### Summary of computed density and volume per atom for crystals that contain fluorine

We calculated the density and volume per atom of 17 crystals that contain fluorine with MACE-MPA-0+D3(BJ) as implemented in MACE 0.3.16, and the values are collected in the table. Unlike the other columns, the mean atomic mass was derived from the chemical formula rather than from the calculations. Calculations of this kind do not show whether all of these crystals can be made, and some of them exist only on paper.

```
crystal,structure,density (g/cm³),mean atomic mass (u),volume per atom (Å³)
KHF2,I4/mcm,2.335,19.5,13.89
KCaF3,cubic perovskite,2.551,27.2,17.73
RbKCa2F6,Fm-3m,2.941,31.9,17.99
KMgF3,cubic perovskite,3.099,24.1,12.90
NaLiCr2F8,Immm,3.221,23.8,12.28
K2GeF6,P-3m1,3.387,29.4,14.42
Rb2KFeF6,Fm-3m,3.521,38.0,17.91
Rb2KGaF6,Fm-3m,3.755,39.4,17.41
CsRbMnF6,F-43m,3.761,43.0,19.00
VOF,R-3,4.450,28.6,10.69
Cs2CdF4,I4/mmm,4.965,64.9,21.70
Cs2InAgF6,Fm-3m,5.185,60.2,19.30
BaLiF3,cubic perovskite,5.210,40.3,12.83
CsTlBrF2,Imm2,5.437,91.0,27.80
CsRbMnHgF6,P4_2/mmc,5.475,58.8,17.83
Ag5I2F3,Immm,7.293,85.0,19.36
HgF,I4/mmm,9.203,109.8,19.81
```

Of the crystals in the table, CsTlBrF2 had the largest volume per atom (27.80 Å³) and VOF the smallest volume per atom (10.69 Å³). A tendency was seen for the volume per atom to be larger in crystals with a higher mean atomic mass. Compared with KCaF3, BaLiF3 had a higher mean atomic mass (40.3 u against 27.2 u) but a smaller volume per atom (12.83 Å³ against 17.73 Å³), contrary to the trend. The 5 crystals that contain caesium had a mean volume per atom of 21.13 Å³, compared with 15.60 Å³ for the remainder.